Results for crystals that contain thorium: formation energy and net spin moment per atom

The following table gives the formation energy and net spin moment per atom of 7 crystals that contain thorium, as calculated in the unnamed code with PBEsol.

| crystal | structure | formation energy (eV/atom) | net moment per atom (μB) |
|---|---|---|---|
| ThGd | CsCl type | 0.16 | 3.57 |
| ThGd2Fe9 | R3m | -0.02 | 2.49 |
| ThFe3 | R-3m | -0.06 | 1.37 |
| Th2Co17 | R-3m | -0.11 | 1.21 |
| ThCoAu | P6_3/mmc | -0.29 | 0.27 |
| ThCo2Sn2 | P4/nmm | -0.37 | 0.13 |
| ThCr2Si2 | I4/mmm | -0.46 | 0.00 |

At the upper end of the formation energy values is ThGd, with 0.16 eV/atom. At the lower end is ThCr2Si2, with -0.46 eV/atom. Without exception, the crystals stand in the same order whether they are sorted by formation energy or by net spin moment per atom.